# Crystals that contain sulfur: volume per atom, density, formation energy and band gap

Below are 7 crystals that contain sulfur. For each one, the table gives volume per atom, density, formation energy and band gap. The values come from r2SCAN calculations in VASP.

| crystal | volume per atom (Å³) | density (g/cm³) | formation energy (eV/atom) | band gap (eV) |
|---|---|---|---|---|
| Ca2SeS (P-6m2) | 30.1 | 2.636 | -2.22 | 3.1 |
| Mg5Zn2S7 (Immm) | 17.2 | 3.296 | -1.39 | 1.4 |
| Sc2CuAgS4 (I-4) | 22.4 | 3.605 | -1.32 | 1.5 |
| CsKS2 (P-62m) | 35.8 | 2.737 | -1.11 | 1.9 |
| ZnAlSbS (R3m) | 24.7 | 4.135 | -0.54 | 0.2 |
| In2TeS (R-3m) | 26.2 | 6.171 | -0.43 | 0.0 |
| HgPbS2 (P-4m2) | 30.6 | 6.395 | -0.28 | 0.7 |

Crystals with a higher density mostly have a higher formation energy as well. The tendency does not hold for Mg5Zn2S7 and CsKS2. The density is 3.296 g/cm³ for Mg5Zn2S7 and 2.737 g/cm³ for CsKS2. The formation energy is -1.39 eV/atom for Mg5Zn2S7 and -1.11 eV/atom for CsKS2, so lower for Mg5Zn2S7. The density ranges from 2.636 g/cm³ for Ca2SeS to 6.395 g/cm³ for HgPbS2.